### Formation energy and mean nearest-neighbour distance of crystals that contain copper

The table lists the formation energy and mean nearest-neighbour distance of 8 crystals that contain copper, calculated with PBEsol in Quantum ESPRESSO. The mean atomic mass in the table follows from the formula rather than from the calculations.

\begin{tabular}{lrrr}
\hline
crystal & formation energy (eV/atom) & mean nearest-neighbour distance (Å) & mean atomic mass (u) \\
\hline
Al2Ni2Cu (I4/mmm) & -0.39 & 2.437 & 46.98 \\
Al2NiCuRu2 (P4mm) & -0.30 & 2.519 & 63.06 \\
Cu9Au2Pt (P-3m1) & -0.09 & 2.591 & 96.74 \\
CuSn (NiAs type) & -0.07 & 2.587 & 91.13 \\
In4Cu7Au (P-3m1) & 0.03 & 2.603 & 91.76 \\
SrCu2Sb2 (P4/nmm) & -0.45 & 2.753 & 91.65 \\
ZnCu2GeSe4 (I-4) & -0.34 & 2.387 & 72.62 \\
HfAlCu (half-Heusler) & -0.28 & 2.566 & 89.67 \\
\hline
\end{tabular}

The mean nearest-neighbour distance ranges from 2.387 Å for ZnCu2GeSe4 to 2.753 Å for SrCu2Sb2. When we move to crystals whose mean atomic mass is higher, the mean nearest-neighbour distance mostly becomes larger too. The tendency does not hold for Cu9Au2Pt and SrCu2Sb2. Although Cu9Au2Pt has a higher mean atomic mass (96.74 u against 91.65 u), its mean nearest-neighbour distance is smaller than that of SrCu2Sb2 (2.591 Å against 2.753 Å).